Surface energy and mean nearest-neighbour distance of films that contain oxygen

Below are surface energy and mean nearest-neighbour distance of 12 films that contain oxygen. All values were calculated with PET-MAD-S 1.6 in UPET.

```
crystal       crystal structure    film  surface energy (J/m²)  mean nearest-neighbour distance (Å)
BaWO4(001)               I4_1/a  12.9 Å                   0.46                                 1.94
GaInO3(100)                C2/m   6.4 Å                   0.55                                 1.91
Ta2O5(010)                 Pmmn  13.0 Å                   0.78                                 1.92
CuO(101)               P4_2/mmc   7.6 Å                   0.80                                 1.85
CuAgO(100)               P4_322  13.2 Å                   0.89                                 1.91
Ba2PdO3(100)               Immm   7.7 Å                   1.07                                 2.18
TiO2(110)              I4_1/amd   5.3 Å                   1.24                                 1.81
GeSnO4(100)                Cmmm  12.9 Å                   1.27                                 1.90
NbWO4(010)                 Cmmm   7.0 Å                   1.34                                 1.96
LaRhO3(001)                Pnma  10.9 Å                   1.49                                 2.09
SiGeO4(010)                  Pc   7.1 Å                   1.64                                 1.62
SnO2(001)                rutile   6.5 Å                   1.98                                 1.98
```

Surface energy spans from 0.46 J/m² for BaWO4(001) to 1.98 J/m² for SnO2(001). No clear relation between mean nearest-neighbour distance and surface energy shows in this table. BaWO4(001) and NbWO4(010) have nearly equal mean nearest-neighbour distance (1.94 Å, 1.96 Å) but clearly different surface energy (0.46 J/m², 1.34 J/m²).